This table gives minimum direct gap and ionisation energy for 6 films that contain sodium. The values are not measured. They were calculated with HSE03, using VASP. All structures had first been relaxed with PBE. The properties were then calculated with another method.

\begin{tabular}{lrrrr}
\hline
crystal & crystal structure & film & minimum direct gap (eV) & ionisation energy (eV) \\
\hline
NaLi2Bi(0001) & – & 8 Å, Na at the surface & 0.4 & 2.128 \\
Na3P(0001) & P6\_3/mmc & 8.8 Å & 0.9 & 2.906 \\
NaMgAs(001) & P4/nmm & 21.6 Å & 1.5 & 3.252 \\
Na2Li4Te3(111) & – & 11 Å, Na at the surface & 2.0 & 3.163 \\
NaBiS2(100) & Fdd2 & 8.1 Å & 2.4 & 5.257 \\
Na2BrCl(10-10) & R-3m & 10.8 Å & 3.8 & 6.081 \\
\hline
\end{tabular}

The ionisation energy and the minimum direct gap tend to rise together: a higher ionisation energy usually goes with a larger minimum direct gap. Compare NaMgAs(001) and Na2Li4Te3(111). NaMgAs(001) has the higher ionisation energy, 3.252 eV against 3.163 eV. Its minimum direct gap, however, is smaller: 1.5 eV against 2.0 eV. The highest ionisation energy in the table belongs to Na2BrCl(10-10) (6.081 eV), and the lowest to NaLi2Bi(0001) (2.128 eV).